Listed here are 12 films with (100) faces with their work function and density of states near the Fermi level. These are calculated values, obtained with PBE in CP2K, not measurements. All structures were first relaxed with PBEsol. Only then were the listed properties calculated, with a different method.

| crystal | crystal structure | film | work function (eV) | DOS within 0.2 eV of the Fermi level (states/eV per atom) |
|---|---|---|---|---|
| NiSi2(100) | I4/mcm | 11.0 Å | 5.034 | 0.313 |
| InCu2Au2Sn(100) | I4mm | 8.0 Å | 4.593 | 0.364 |
| TiNbSi3Ge(100) | C2 | 4.2 Å | 4.452 | 0.482 |
| NiPtSi(100) | I-4m2 | 7.8 Å | 4.982 | 0.519 |
| CuAgPdSn(100) | Pmn2_1 | 6.8 Å | 4.589 | 0.520 |
| GaPt2Sb(100) | Pmn2_1 | 5.7 Å | 4.802 | 0.570 |
| WMoN2(100) | Imm2 | 7.1 Å | 4.503 | 0.644 |
| TaNb3N4(100) | Imm2 | 5.9 Å | 3.845 | 0.648 |
| ZrAl3(100) | I4/mmm | 4.0 Å | 4.095 | 0.685 |
| TiSi2(100) | Fddd | 6.0 Å | 4.009 | 0.694 |
| HfCoNiSi2(100) | I-4m2 | 7.4 Å | 4.472 | 0.735 |
| Ta5Nb(100) | P2/m | 8.5 Å | 3.900 | 1.257 |

The highest density of states near the Fermi level in the table belongs to Ta5Nb(100) (1.257 states/eV per atom). The lowest density of states near the Fermi level belongs to NiSi2(100) (0.313 states/eV per atom). The work function and the density of states near the Fermi level tend to run in opposite directions here. Where the work function is larger, the density of states near the Fermi level is mostly lower. Compare GaPt2Sb(100) with TiNbSi3Ge(100): the work function of GaPt2Sb(100) is larger (4.802 eV against 4.452 eV), while its density of states near the Fermi level is higher (0.570 states/eV per atom against 0.482 states/eV per atom). This runs against the tendency. The 3 crystals that contain niobium have a mean density of states near the Fermi level of 0.796 states/eV per atom. For the others the mean is 0.560 states/eV per atom.